Computed substitution energy and distance to the site's neighbours for a set of point defects in crystals that contain molybdenum

For 7 point defects in crystals that contain molybdenum, the substitution energy and distance to the site's neighbours were calculated with r2SCAN+SOC, using the unnamed plane-wave code. The results are gathered in the table below.

\begin{tabular}{lrrrr}
\hline
crystal & crystal structure & defect & substitution energy (eV) & mean distance to neighbours (Å) \\
\hline
W2MoSi6 & C222 & V-doped, cell of 36 atoms & -0.3 & 2.575 \\
GaMo2C & P6\_3/mmc & Zn-doped, cell of 32 atoms & 0.3 & 2.909 \\
Mo3Te4 & R-3 & P-doped, cell of 28 atoms & 1.0 & 2.431 \\
Mo3Se4 & R-3 & Te-doped, cell of 28 atoms & 0.5 & 2.740 \\
MoSi2 & I4/mmm & Al-doped, cell of 27 atoms & 0.1 & 2.639 \\
PtMo3 & Pm-3n & Pd-doped, cell of 32 atoms & 0.8 & 2.780 \\
InMo6As & Pm-3 & Si-doped, cell of 32 atoms & -1.9 & 2.729 \\
\hline
\end{tabular}

Knowing the substitution energy of a crystal here tells us little about its distance to the site's neighbours. Among the crystals in the table, Zn-doped GaMo2C has the largest distance to the site's neighbours (2.909 Å), and P-doped Mo3Te4 has the smallest distance to the site's neighbours (2.431 Å).